The table below gives the lattice parameter a, density and formation energy of 10 crystals with the spinel structure, calculated with MACE-MPA-0 in MACE.

| crystal | a (Å) | density (g/cm³) | formation energy (eV/atom) |
|---|---|---|---|
| Ni2AgTe4 | 11.1300 | 7.09 | −0.1736 |
| CuRh2Se4 | 10.4241 | 6.86 | −0.4031 |
| Cr2HgS4 | 10.3542 | 5.18 | −0.5616 |
| Cr2CdS4 | 10.3238 | 4.16 | −0.6948 |
| Zr2CuSe4 | 10.9665 | 5.66 | −1.1016 |
| MgCu2O4 | 8.4232 | 4.79 | −1.1517 |
| LiTi2S4 | 10.2215 | 2.87 | −1.3680 |
| Sc2FeS4 | 10.5141 | 3.13 | −1.3899 |
| Y2CdS4 | 11.3347 | 3.82 | −1.6832 |
| MgSc2S4 | 10.7175 | 2.62 | −1.7870 |

The density and the formation energy tend to rise together: crystals with a higher density mostly show a higher formation energy. This does not hold for Y2CdS4 and LiTi2S4. The density of Y2CdS4 is higher, at 3.82 g/cm³ against 2.87 g/cm³, but its formation energy is lower, at −1.6832 eV/atom against −1.3680 eV/atom.